Crystals of space group P6/mmm that contain carbon and their lattice parameter a, formation energy and density

Below you'll find 8 crystals of space group P6/mmm that contain carbon with their lattice parameter a, formation energy and density. These are calculated values. The method was r2SCAN+rVV10, run in the unnamed code. Unlike the other columns, the mean atomic mass is fixed by the formula.

| crystal | a (Å) | formation energy (eV/atom) | density (g/cm³) | mean atomic mass (u) |
|---|---|---|---|---|
| NiC6 | 4.31 | 0.313 | 3.8 | 18.68 |
| CuC6 | 4.32 | 0.392 | 3.7 | 19.37 |
| ZnC6 | 4.25 | 0.165 | 2.2 | 19.64 |
| PdC6 | 4.30 | 0.282 | 4.4 | 25.50 |
| AgC6 | 4.24 | 0.281 | 3.2 | 25.71 |
| ScZn3C2 | 5.09 | 0.622 | 6.1 | 44.19 |
| YZn3C2 | 5.18 | 0.558 | 6.7 | 51.51 |
| LaZn3C2 | 5.37 | 0.583 | 7.3 | 59.85 |

Crystals with a larger lattice parameter a mostly have a higher formation energy as well. It is a tendency, not a strict rule. Compare ZnC6 with AgC6. ZnC6 has the larger lattice parameter a of the two, 4.25 Å against 4.24 Å. Its formation energy is still lower, 0.165 eV/atom against 0.281 eV/atom.